The following table gives calculated values for 12 films that contain phosphorus. The band gap, electron affinity and ionisation energy were computed with HSE06@PBE, and all runs were performed with GPAW. Prior to these calculations, the crystal structures had been relaxed with PBE.

```
crystal         crystal structure    film  band gap (eV)  electron affinity (eV)  ionisation energy (eV)
Al4As3P(010)                   Cm   6.0 Å          1.010                   4.842                    5.85
GaInAsP(11-20)                R3m   8.3 Å          1.787                   3.692                    5.48
Al3AsP2(100)               Pmn2_1   9.9 Å          1.695                   4.347                    6.04
Ga4As3P(010)                   Cm   4.0 Å          2.264                   3.456                    5.72
Ga2InP3(110)               Cmc2_1   3.9 Å          2.914                   3.219                    6.13
BP(110)               zinc blende  20.9 Å          1.169                   4.725                    5.89
Al2GaP3(11-20)               P3m1   7.8 Å          2.104                   4.009                    6.11
GaP(10-10)               wurtzite  13.5 Å          2.106                   3.560                    5.67
AlGa3AsP3(010)                 Cm   3.9 Å          2.626                   3.437                    6.06
Al2GaInP4(010)                 Cm   4.0 Å          2.804                   3.447                    6.25
GaIn2AsP2(100)               Imm2   8.3 Å          1.853                   3.714                    5.57
Ga3In2P5(010)                  Cm   8.0 Å          2.023                   3.724                    5.75
```

Crystals with a larger band gap tend to have a smaller electron affinity, although the relation is not strict. Al2GaP3(11-20) and GaInAsP(11-20) form an exception: the larger band gap belongs to Al2GaP3(11-20) (2.104 eV, compared with 1.787 eV), whereas its electron affinity (4.009 eV) is larger than that of GaInAsP(11-20) (3.692 eV). A distinction can be drawn between the 9 crystals that contain gallium, with a mean electron affinity of 3.584 eV, and the rest, with 4.638 eV. At the upper end of the range, Al4As3P(010) reaches an electron affinity of 4.842 eV. At the lower end stands Ga2InP3(110), with 3.219 eV.